A survey of films that contain arsenic: computed electron affinity, ionisation energy and band gap

Gathered in the table are 9 films that contain arsenic, together with their electron affinity, ionisation energy and band gap as calculated with SIESTA using revPBE. The geometries entering these calculations stem from an earlier relaxation with PBEsol.

<table>
<tr><th>crystal</th><th>crystal structure</th><th>film</th><th>electron affinity (eV)</th><th>ionisation energy (eV)</th><th>band gap (eV)</th></tr>
<tr><td>MgSnAs2(11-20)</td><td>R3m</td><td>4.3 Å</td><td>3.92</td><td>5.280</td><td>1.4</td></tr>
<tr><td>AlAs(10-10)</td><td>wurtzite</td><td>17.4 Å</td><td>3.53</td><td>5.151</td><td>1.6</td></tr>
<tr><td>Al2GaIn3As3P3(010)</td><td>Cm</td><td>18.4 Å</td><td>3.88</td><td>5.034</td><td>1.2</td></tr>
<tr><td>AlGaInAs3(010)</td><td>Cm</td><td>6.2 Å</td><td>4.54</td><td>4.928</td><td>0.4</td></tr>
<tr><td>InAs(110)</td><td>zinc blende</td><td>12.9 Å</td><td>3.92</td><td>4.714</td><td>0.8</td></tr>
<tr><td>In2AsN(11-20)</td><td>P3m1</td><td>7.7 Å</td><td>4.20</td><td>4.693</td><td>0.5</td></tr>
<tr><td>Ga3SbAs2(010)</td><td>Imm2</td><td>12.3 Å</td><td>3.68</td><td>4.353</td><td>0.7</td></tr>
<tr><td>Tl3AsSe3(11-20)</td><td>R3m</td><td>4.9 Å</td><td>2.45</td><td>4.271</td><td>1.8</td></tr>
<tr><td>NaLiAsPN4(100)</td><td>I-4</td><td>4.9 Å</td><td>1.61</td><td>4.130</td><td>2.5</td></tr>
</table>

The data suggest that the electron affinity is generally smaller in crystals whose band gap is larger. A counterexample is provided by MgSnAs2(11-20), whose band gap is larger than that of Ga3SbAs2(010) (1.4 eV against 0.7 eV) while its electron affinity is larger (3.92 eV against 3.68 eV).